For 13 films that contain arsenic, electron affinity, ionisation energy and band gap as calculated with HSE06 using VASP. Geometries come from a relaxation with PBEsol.

| crystal | crystal structure | film | electron affinity (eV) | ionisation energy (eV) | band gap (eV) |
|---|---|---|---|---|---|
| NaAsF6(001) | Fm-3m | 8.1 Å | 3.99 | 11.71 | 7.72 |
| AlAs(11-20) | wurtzite | 10.0 Å | 3.69 | 5.92 | 2.22 |
| B2SbAs(11-20) | R3m | 3.5 Å | 3.81 | 5.67 | 1.85 |
| GaAs(110) | zinc blende | 4.0 Å | 3.39 | 5.65 | 2.26 |
| AlInAs2(11-20) | R3m | 6.2 Å | 4.61 | 5.53 | 0.92 |
| AlIn2As3(100) | Imm2 | 8.4 Å | 3.63 | 5.47 | 1.85 |
| In2AsP(11-20) | R3m | 8.5 Å | 3.67 | 5.44 | 1.77 |
| GaInSbAs(11-20) | P3m1 | 6.5 Å | 4.16 | 5.42 | 1.25 |
| In3As2P(11-20) | P3m1 | 8.5 Å | 3.74 | 5.42 | 1.68 |
| Ga4InAs5(100) | I-4 | 13.7 Å | 4.01 | 5.29 | 1.28 |
| InAs(110) | zinc blende | 6.4 Å | 4.35 | 5.27 | 0.92 |
| AlGa2Sb2As(010) | Imm2 | 6.4 Å | 4.63 | 5.10 | 0.47 |
| SrEuAsI(11-20) | R3m | 4.5 Å | 2.13 | 3.78 | 1.66 |

Of all entries, AlGa2Sb2As(010) has the largest electron affinity and SrEuAsI(11-20) the smallest electron affinity, with 4.63 eV and 2.13 eV. Crystals with a larger electron affinity mostly have a smaller band gap. For NaAsF6(001) the electron affinity is larger than for SrEuAsI(11-20) (3.99 eV, 2.13 eV), but the band gap is larger (7.72 eV, 1.66 eV). NaAsF6(001) and Ga4InAs5(100) have nearly the same electron affinity (3.99 eV, 4.01 eV) but clearly different band gap (7.72 eV, 1.28 eV).